The table below has 11 elemental crystals in it. The columns are density, mean nearest-neighbour distance and density of states near the Fermi level. None of it is measured. It all comes from LDA runs in GPAW. LDA volumes usually come out a bit below measured ones. So expect densities a bit too high.

```
crystal  structure  density (g/cm³)  mean nearest-neighbour distance (Å)  DOS within 0.2 eV of the Fermi level (states/eV per atom)
Be             hcp             1.96                                 2.19                                                       0.07
Cu          I4/mmm             9.56                                 2.43                                                       0.30
Ge            Ia-3             5.92                                 2.44                                                       0.20
As            Cmce             5.91                                 2.48                                                       0.11
Zn          P6/mmm             7.89                                 2.52                                                       0.31
S            Pm-3m             3.30                                 2.53                                                       0.44
Rh          I4/mmm            12.54                                 2.63                                                       1.44
Ti             bcc             5.02                                 2.74                                                       2.01
Au          I4/mmm            19.22                                 2.83                                                       0.28
Sb           Pm-3m             7.24                                 3.03                                                       0.47
La             fcc             7.07                                 3.59                                                       1.83
```

For the density of states near the Fermi level, the two ends are Ti at 2.01 states/eV per atom and Be at 0.07 states/eV per atom. Put the density of states near the Fermi level next to the mean nearest-neighbour distance. Mostly, when one goes up, so does the other. Here's an exception. The density of states near the Fermi level of S, 0.44 states/eV per atom, is higher than the 0.28 states/eV per atom of Au. Even so, the mean nearest-neighbour distance of S is smaller: 2.53 Å, where Au has 2.83 Å.